**Calculated Debye temperature and volume per atom of crystals that contain tin**

The table below lists the Debye temperature and volume per atom of 15 crystals that contain tin, all calculated with PBEsol in the unnamed code.

| crystal | elastic Debye temperature (K) | volume per atom (Å³) |
|---|---|---|
| CdSnAs2 (I-42d) | 225.5 | 27.94 |
| Lu5Sn3 (P6_3/mcm) | 252.6 | 25.37 |
| Sn3SeS2 (P-3m1) | 265.8 | 24.53 |
| Ge7Sn (Cm) | 314.4 | 24.25 |
| CaAu2Sn2 (C2/m) | 166.8 | 23.95 |
| GeSn2Se2S (P3m1) | 250.3 | 23.93 |
| MgSn2As2 (R-3m) | 258.5 | 23.61 |
| ZnSnAsP (Cc) | 309.2 | 23.59 |
| PtSnSb (Pmn2_1) | 213.6 | 23.13 |
| Si8Sn3C (Cm) | 440.1 | 21.01 |
| Co2Sn3Pb (Fmm2) | 287.5 | 18.34 |
| Si2SnC (P31m) | 501.1 | 17.20 |
| Si6GeSnO16 (C2) | 407.6 | 15.28 |
| Si2GeSn3N8 (Pm) | 441.5 | 13.68 |
| SnO2 (Pbca) | 473.5 | 12.73 |

The Debye temperature and the volume per atom tend to move in opposite directions: where the Debye temperature is higher, the volume per atom is mostly smaller. This is not without exceptions. Sn3SeS2, whose Debye temperature of 265.8 K is higher than that of PtSnSb (213.6 K), has a volume per atom of 24.53 Å³, which is larger than the 23.13 Å³ of PtSnSb.